This table holds density, lattice parameter a and formation energy for 12 crystals of space group P4/mmm that contain sulfur. The values come from r2SCAN calculations run in GPAW.

| crystal | density (g/cm³) | a (Å) | formation energy (eV/atom) |
|---|---|---|---|
| BaHfSO2 | 6.9 | 4.24 | -2.9756 |
| HfPbSO2 | 8.6 | 4.12 | -2.1833 |
| HfSnSO2 | 7.0 | 4.09 | -2.0356 |
| SrMgS2 | 3.1 | 4.05 | -1.8870 |
| HfGeSO2 | 6.2 | 4.02 | -1.7960 |
| Mg3ZnS4 | 3.2 | 3.66 | -1.4414 |
| MgPbS2 | 5.4 | 4.01 | -1.0076 |
| LiBiS2 | 5.4 | 3.99 | -0.7950 |
| Li2BiSbS4 | 4.7 | 5.57 | -0.7633 |
| PbSnS2 | 6.3 | 4.17 | -0.5407 |
| ZnHgSeS | 7.8 | 3.84 | -0.2924 |
| HgSnTeS | 7.4 | 4.33 | -0.1520 |

Sorting the crystals by density leaves the lattice parameters a without a clear trend. Replacing one element by its heavier group neighbours, as in HfGeSO2 4.02 Å, HfSnSO2 4.09 Å, HfPbSO2 4.12 Å, increases the lattice parameter a each time. Of all entries, Li2BiSbS4 has the largest lattice parameter a (5.57 Å) and Mg3ZnS4 the smallest lattice parameter a (3.66 Å).